## Calculated outward shift of the neighbours, maximum shift of a host atom and defect formation energy for point defects in crystals that contain nitrogen

The table gives calculated outward shift of the neighbours, maximum shift of a host atom and defect formation energy for 8 point defects in crystals that contain nitrogen. The calculations were done in MACE 0.3.16 at the MACE-MPA-0 level.

\begin{tabular}{lrrrrr}
\hline
crystal & crystal structure & defect & mean outward shift of neighbours (Å) & max. shift of a host atom (Å) & defect formation energy (eV) \\
\hline
WMoN2 & P3m1 & N vacancy (site 3 of 4), cell of 31 atoms & -0.1 & 0.079 & 1.52 \\
ZrMoN2 & P-6m2 & N vacancy, cell of 35 atoms & 0.0 & 0.047 & 2.32 \\
TaVN2 & P-6 & V vacancy (site 3 of 3), cell of 35 atoms & 0.0 & 0.242 & 2.02 \\
ZnSnN2 & P-6m2 & Zn-on-Sn antisite, cell of 32 atoms & 0.0 & 0.128 & 0.00 \\
YSc2InN4 & I-4m2 & Y-on-Sc antisite (site 2 of 2), +2.25\% biaxial strain in the (001) plane, cell of 32 atoms & 0.1 & 0.081 & 0.45 \\
MnFe7N2 & P4/mmm & Fe-on-N antisite, cell of 40 atoms & 0.2 & 0.534 & 5.47 \\
Sc2GaN3 & P3m1 & Sc vacancy (site 3 of 4), cell of 35 atoms & 0.2 & 0.374 & 7.50 \\
Y2Sc3InN6 & Pm & Sc vacancy (site 3 of 3), cell of 35 atoms & 0.3 & 0.373 & 7.60 \\
\hline
\end{tabular}

Most of the time, the crystals whose outward shift of the neighbours is larger are also the ones whose maximum shift of a host atom is larger. This does not hold for the Y-on-Sc antisite in YSc2InN4 and the V vacancy in TaVN2, though: the outward shift of the neighbours of the Y-on-Sc antisite in YSc2InN4 is larger (0.1 Å compared with 0.0 Å), yet its maximum shift of a host atom is smaller than that of the V vacancy in TaVN2 (0.081 Å compared with 0.242 Å). The maximum shift of a host atom ranges from 0.047 Å for the N vacancy in ZrMoN2 up to 0.534 Å for the Fe-on-N antisite in MnFe7N2. For these neutral defects, the energies assume that atoms are exchanged with the pure elements.